**Lattice parameter a and density across crystals of space group I4/mmm that contain nickel**

The table below lists the lattice parameter a and density of 9 crystals of space group I4/mmm that contain nickel, calculated with r2SCAN in GPAW.

| crystal | a (Å) | density (g/cm³) |
|---|---|---|
| Li2NiH4 | 4.64 | 2.17 |
| SrNi2Ge2 | 4.15 | 6.52 |
| LaNi2P2 | 4.00 | 6.82 |
| NbNi3 | 3.61 | 9.25 |
| Ni2PtSi6 | 3.88 | 6.30 |
| TaNiSi2 | 3.64 | 9.18 |
| K2NiF4 | 4.00 | 3.39 |
| BaNi2As2 | 4.10 | 6.65 |
| LaNi2B2C | 3.78 | 6.89 |

At 4.64 Å, the lattice parameter a of Li2NiH4 is the largest listed, whereas that of NbNi3, at 3.61 Å, is the smallest. On the whole, the density runs against the lattice parameter a. Where the lattice parameter a is larger, the density is usually lower. Compare SrNi2Ge2 with K2NiF4. The former has the larger lattice parameter a, 4.15 Å against 4.00 Å, but its density is higher, 6.52 g/cm³ against 3.39 g/cm³.